### Computed formation energy, maximum zone-centre phonon frequency without LO shift, minimum optical phonon frequency and mean nearest-neighbour distance: crystals that contain silicon

Below are formation energy, maximum zone-centre phonon frequency without LO shift, minimum optical phonon frequency and mean nearest-neighbour distance of 17 crystals that contain silicon. All values were calculated with SevenNet-l3i5 in SevenNet.

| crystal | formation energy (eV/atom) | max. phonon at Γ, no LO shift (cm⁻¹) | min. optical phonon at Γ (cm⁻¹) | mean nearest-neighbour distance (Å) |
|---|---|---|---|---|
| Si2SnC3 (P3m1) | 0.3682 | 911.2 | 118 | 1.8153 |
| SiGePbC (R3m) | 0.2895 | 783.4 | 27 | 2.2699 |
| MnAuSi (half-Heusler) | 0.1352 | 122.8 | 85 | 2.6239 |
| Ti3CoSi8 (Pm-3m) | -0.1547 | 374.6 | -140 | 2.3806 |
| Ni3PtSi2Pb2 (Pm) | -0.2915 | 404.5 | 52 | 2.4156 |
| Mg3Si2GeP6 (C2) | -0.3429 | 437.0 | 84 | 2.3386 |
| CoNiRu2Si8 (R3m) | -0.4135 | 416.2 | 72 | 2.3538 |
| WMoSi4 (Cmmm) | -0.4418 | 476.5 | 97 | 2.6040 |
| CoNi3Si3Ge (Pm) | -0.4599 | 374.5 | 135 | 2.2987 |
| Co2Ni2Si3Ge (Pm) | -0.4631 | 386.5 | 136 | 2.2990 |
| PtRuSiGe (Pm) | -0.5306 | 373.8 | 54 | 2.4542 |
| Ru4Si3Ge (P2_1) | -0.5520 | 436.3 | 74 | 2.4044 |
| HfVSiC (R3m) | -0.6826 | 621.5 | 165 | 2.2436 |
| Mg4Zr2SiGeN8 (P1) | -0.9898 | 774.1 | 122 | 1.9421 |
| Li4Ti2SiPbO10 (P-4m2) | -2.3025 | 854.7 | -107 | 1.8483 |
| SiO2 (P4_12_12) | -2.7993 | 1172.7 | 28 | 1.6244 |
| HfSiO4 (C2) | -3.0086 | 1123.3 | 16 | 1.7579 |

Of all crystals here, SiO2 has the highest maximum zone-centre phonon frequency without LO shift and MnAuSi the lowest. Crystals with a higher maximum zone-centre phonon frequency without LO shift mostly have a smaller mean nearest-neighbour distance. WMoSi4 does not fit this trend. Its maximum zone-centre phonon frequency without LO shift is higher than that of CoNi3Si3Ge (476.5 cm⁻¹ against 374.5 cm⁻¹), yet its mean nearest-neighbour distance is larger (2.6040 Å against 2.2987 Å). Among the 3 crystals that contain oxygen, the mean maximum zone-centre phonon frequency without LO shift is 1050.2 cm⁻¹. Among the others it is 492.4 cm⁻¹.

The table lists imaginary phonon frequencies as negative numbers. Any negative value shows that this form of the structure is not stable.